# The density, band gap and formation energy of crystals that contain selenium

Calculations with r2SCAN in GPAW 26.7.0 give the density, band gap and formation energy for each of the 15 crystals that contain selenium in the table.

```
crystal	structure	density (g/cm³)	band gap (eV)	formation energy (eV/atom)
MgCdTeSe	Pmm2	4.63	1.7	-0.944
Cs2Se3	Cmc2_1	4.29	1.0	-0.998
Ca2GaCuSe4	I-42m	3.91	1.1	-1.200
La2AlFeSe6	Fm-3m	5.78	0.0	-1.172
AgAu2PSe4	I-42m	7.08	0.0	-0.002
Ga4Ge2SeS	I-4	4.83	1.0	-0.371
Cs2Pd3Se4	Fmmm	5.63	1.2	-0.864
CdSnSe2	P4/mmm	6.49	0.0	-0.511
Sn4TeSeS2	C2/m	5.75	0.0	-0.350
MgSe	rock salt	4.18	2.5	-1.464
Zn3CdTe2Se2	P3m1	5.56	0.4	-0.634
CuRh2Se4	spinel	7.06	0.0	-0.474
CdCu2SnSe4	I-42m	5.69	0.0	-0.452
ZnSnSeS	P4/mmm	5.67	0.0	-0.414
GeSe	rock salt	5.71	0.0	-0.145
```

The density ranges from 3.91 g/cm³ for Ca2GaCuSe4 to 7.08 g/cm³ for AgAu2PSe4. The band gap mostly runs against the density: crystals with a higher density generally show a smaller band gap. Not every pair follows the tendency. Cs2Pd3Se4 has the higher density (5.63 g/cm³, compared with 4.29 g/cm³ for Cs2Se3), yet its band gap is larger (1.2 eV, compared with 1.0 eV). MgCdTeSe and Ca2GaCuSe4 also go against the tendency. The density of MgCdTeSe is higher, 4.63 g/cm³ compared with 3.91 g/cm³, but its band gap is larger, with 1.7 eV against 1.1 eV for Ca2GaCuSe4. The density of Cs2Pd3Se4 (5.63 g/cm³) is close to that of GeSe (5.71 g/cm³). Their band gap, however, differs clearly, at 1.2 eV against 0.0 eV.